Unnamed-code calculations with r2SCAN give the effective electron mass and band gap listed here for 6 crystals of space group Cm. Before these calculations, each structure was relaxed with r2SCAN+D3(BJ). The atomic mass column is taken from the chemical formula alone.

| crystal | electron mass (mₑ) | mean atomic mass (u) | band gap (eV) |
|---|---|---|---|
| AlGa2Tl3Se3S3 | 0.1 | 93 | 0.6 |
| GeSn2Se5S | 0.4 | 82 | 0.6 |
| In8TeSe6S | 0.1 | 97 | 0.8 |
| AlGa2In3Se3S3 | 0.2 | 70 | 1.3 |
| NaZr2HO5 | 1.3 | 32 | 3.3 |
| NaHf2HO5 | 0.6 | 51 | 3.5 |

Crystals with a higher mean atomic mass mostly have a smaller band gap. Compare In8TeSe6S and GeSn2Se5S: the mean atomic mass is higher for In8TeSe6S (97 u, against 82 u), but the band gap is larger (0.8 eV, against 0.6 eV).

Calculations of this kind leave open whether all these crystals can be made. Some exist only on paper.